Below are PBE results for 12 oxygen interstitials. The calculations were run in VASP and give the maximum gap near the Fermi level and maximum shift of a host atom of each crystal.

| crystal | crystal structure | defect | max. gap near the Fermi level (eV) | max. shift of a host atom (Å) |
|---|---|---|---|---|
| LaScTa2O8 | Cm | O interstitial, cell of 25 atoms | 3.216 | 0.8 |
| Ca3PbF8 | Pm-3m | O interstitial, cell of 25 atoms | 2.845 | 0.6 |
| Na3Sb | P6_3/mmc | O interstitial, cell of 25 atoms | 0.407 | 1.1 |
| TeO2 | P4_12_12 | O interstitial, cell of 25 atoms | 1.993 | 0.3 |
| SiC | I-4m2 | O interstitial, +1% biaxial strain in the (001) plane, cell of 33 atoms | 1.065 | 0.5 |
| LiAg3O2 | Ibam | O interstitial, cell of 25 atoms | 0.226 | 0.6 |
| LaZnPO | Pmmn | O interstitial, +0.5% biaxial strain in the (100) plane, cell of 33 atoms | 0.538 | 0.4 |
| ZnWO4 | P2/c | O interstitial, cell of 25 atoms | 2.414 | 0.6 |
| BaCuB2O5 | C2 | O interstitial, cell of 28 atoms | 2.999 | 0.6 |
| NaInO2 | R-3m | O interstitial, +2.4% biaxial strain in the (0001) plane, cell of 29 atoms | 1.279 | 0.6 |
| KMgBi | P4/nmm | O interstitial, cell of 25 atoms | 0.500 | 0.4 |
| Si4Sn | Cm | O interstitial, cell of 31 atoms | 0.551 | 0.4 |

The maximum gap near the Fermi level of the O interstitial in LaScTa2O8 is the largest in this set, at 3.216 eV. At the other end, the O interstitial in LiAg3O2 has a maximum gap near the Fermi level of 0.226 eV. Knowing the maximum shift of a host atom of a crystal in this table does not help predict its maximum gap near the Fermi level.